We report the mean nearest-neighbour distance and density of states near the Fermi level of 8 crystals of space group P3m1, calculated at the rev-vdW-DF2 level with VASP 6.6.1. The column for mean atomic mass is taken from the formula and is not a result of the calculations.

| crystal | mean atomic mass (u) | mean nearest-neighbour distance (Å) | DOS within 0.2 eV of the Fermi level (states/eV per atom) |
|---|---|---|---|
| CuReSe2S2 | 78.6 | 2.41 | 0.85 |
| TiWSeS3 | 67.8 | 2.44 | 0.28 |
| TiSnSe2S2 | 64.8 | 2.57 | 0.12 |
| Pt3TeSe5 | 123.1 | 2.57 | 0.36 |
| Y2AlAuSe5 | 88.5 | 2.71 | 0.14 |
| Pt3Se5S | 112.5 | 2.52 | 0.21 |
| PtSnPbC | 133.3 | 2.37 | 0.49 |
| Ti2TeSeS2 | 61.1 | 2.51 | 0.50 |

A larger mean nearest-neighbour distance is, for the most part, accompanied by a lower density of states near the Fermi level. One exception is Pt3TeSe5 relative to Pt3Se5S. The mean nearest-neighbour distance is 2.57 Å for Pt3TeSe5 and 2.52 Å for Pt3Se5S, but the density of states near the Fermi level of Pt3TeSe5, 0.36 states/eV per atom, is higher than the 0.21 states/eV per atom of Pt3Se5S. Of the crystals considered, CuReSe2S2 has the highest density of states near the Fermi level, at 0.85 states/eV per atom, whereas TiSnSe2S2 has the lowest, at 0.12 states/eV per atom.

The synthesisability of all these crystals cannot be assessed from such calculations, and certain of them are known only as hypothetical structures.